# Calculated density and band gap of crystals that contain sodium

Here we look at 6 crystals that contain sodium. Their density and band gap, given in the table, come from calculations with LDA carried out in CP2K 2026.2. Note that the column for the mean atomic mass comes from the formula alone and not from the calculations.

```
crystal	structure	density (g/cm³)	mean atomic mass (u)	band gap (eV)
NaSn3	Cu3Au type	6.314	94.8	0.00
NaInTe2	I4/mcm	5.532	98.3	0.44
NaInS2	R-3m	4.154	50.5	1.66
Na3SbAs2Cl2	Fmm2	3.769	51.4	0.00
KNa2Sb	Heusler	3.205	51.7	0.93
Na4Mg2SeS3	Fmm2	2.135	31.6	2.43
```

A similar mean atomic mass does not guarantee a similar band gap. For NaInS2 and Na3SbAs2Cl2 the mean atomic mass is 50.5 u and 51.4 u, but the band gap is 1.66 eV and 0.00 eV. Broadly speaking, the crystals with a higher mean atomic mass are those with a smaller band gap, though the link is a tendency rather than a rule. One exception is NaInTe2 compared with Na3SbAs2Cl2. Its mean atomic mass of 98.3 u exceeds the 51.4 u of Na3SbAs2Cl2, while its band gap of 0.44 eV is larger than the 0.00 eV of Na3SbAs2Cl2.